Mean nearest-neighbour distance and ionisation energy of films with (010) faces

The table below lists the mean nearest-neighbour distance and ionisation energy of 8 films with (010) faces. All values were calculated with r2SCAN in VASP.

| crystal | crystal structure | film | mean nearest-neighbour distance (Å) | ionisation energy (eV) |
|---|---|---|---|---|
| SiGeN2O(010) | Cc | 11.3 Å | 1.681 | 6.834 |
| BaNiF4(010) | Cmc2_1 | 14.4 Å | 2.087 | 6.531 |
| RbK2Cl3(010) | Immm | 12.7 Å | 3.165 | 6.419 |
| Al2GaAsP2(010) | Imm2 | 5.9 Å | 2.361 | 5.685 |
| GaInTeS2(010) | Imm2 | 7.5 Å | 2.431 | 5.378 |
| Si2GeSnC2(010) | Cm | 6.9 Å | 1.965 | 4.902 |
| Ba2TaBiO6(010) | C2/m | 9.1 Å | 2.143 | 4.464 |
| YSc2AlInN5(010) | Imm2 | 6.9 Å | 2.190 | 3.914 |

The ionisation energy ranges from 3.914 eV for YSc2AlInN5(010) to 6.834 eV for SiGeN2O(010). The ionisation energy and the mean nearest-neighbour distance appear to vary independently of each other within this set. The ionisation energy hardly separates BaNiF4(010) (6.531 eV) from RbK2Cl3(010) (6.419 eV). The mean nearest-neighbour distance does, with 2.087 Å against 3.165 Å.